I calculated the band gap on the k-point mesh, formation energy and volume per atom of 13 crystals that contain lithium with PBE+U in VASP, and the table below lists the results. Zero stands for any gap under 0.1 eV. The mean atomic mass is determined by the formula and is not a computed result.

| crystal | gap on the k-point mesh (eV) | mean atomic mass (u) | formation energy (eV/atom) | volume per atom (Å³) |
|---|---|---|---|---|
| Li14Fe2O9 (P1) | 2.59 | 14 | -1.966 | 9.5 |
| Li3Cr2FeO6 (C2/m) | 2.19 | 23 | -2.263 | 9.2 |
| NaLi3V2F12 (P1) | 2.07 | 21 | -3.148 | 12.1 |
| LiMnRhF6 (P4_2nm) | 1.74 | 31 | -2.562 | 12.3 |
| Li2V4O11 (C2/m) | 1.51 | 23 | -2.336 | 11.8 |
| NaLi4CrO4 (Pmmn) | 1.41 | 17 | -1.966 | 11.3 |
| Li2CrSiO5 (Pmn2_1) | 1.25 | 19 | -2.566 | 10.2 |
| Na4Li2Mn3O6 (C2/c) | 1.15 | 24 | -1.809 | 12.7 |
| Li20Gd2ErAs6 (Fm-3m) | 0.00 | 37 | -0.410 | 18.6 |
| Li3Mn4NiO8 (C2/m) | 0.00 | 27 | -2.020 | 9.7 |
| LiCr3Co2O8 (R3m) | 0.00 | 29 | -1.996 | 10.3 |
| K3LiFe2F9 (P4/mmm) | 0.00 | 27 | -2.861 | 14.6 |
| LiNiMo2O8 (C2/c) | 0.00 | 32 | -1.849 | 11.2 |

There is a tendency for the band gap on the k-point mesh to be smaller in crystals whose mean atomic mass is higher, but it does not hold for every pair. An exception I find is LiMnRhF6, whose mean atomic mass (31 u) is higher than that of Na4Li2Mn3O6 (24 u) while its band gap on the k-point mesh (1.74 eV) is larger than that of Na4Li2Mn3O6 (1.15 eV). Keep in mind that calculations of this kind do not establish that the crystals can be made. Some exist only on paper.